# Crystals of space group I4/mmm: density of states near the Fermi level and elastic constant C13

Calculated values of density of states near the Fermi level and elastic constant C13 for 11 crystals of space group I4/mmm follow. Method: PBEsol. Program: unnamed code.

| crystal | DOS within 0.2 eV of the Fermi level (states/eV per atom) | C13 (GPa) |
|---|---|---|
| Pb4Bi2O | 0.244 | 30 |
| Ag2BC2 | 0.345 | 42 |
| TiAl3 | 0.436 | 49 |
| YSc4N5 | 0.029 | 99 |
| ThFe2Si2 | 0.637 | 106 |
| ZrV2C3 | 0.553 | 116 |
| ScPd7As2 | 0.395 | 142 |
| V8Pt | 0.996 | 164 |
| InNi3 | 1.378 | 167 |
| TaNb2W5 | 0.448 | 183 |
| Ta2PtRu | 0.662 | 205 |

Ta2PtRu has the highest elastic constant C13 in the table (205 GPa), Pb4Bi2O the lowest elastic constant C13 (30 GPa). A higher elastic constant C13 tends to go with a higher density of states near the Fermi level. The tendency fails for YSc4N5 compared with Ag2BC2: elastic constant C13 99 GPa against 42 GPa, yet density of states near the Fermi level 0.029 states/eV per atom against 0.345 states/eV per atom, so its density of states near the Fermi level is lower despite its higher elastic constant C13. Likewise, the elastic constant C13 of ScPd7As2 is higher than that of ThFe2Si2 (142 GPa against 106 GPa), while its density of states near the Fermi level is lower (0.395 states/eV per atom against 0.637 states/eV per atom).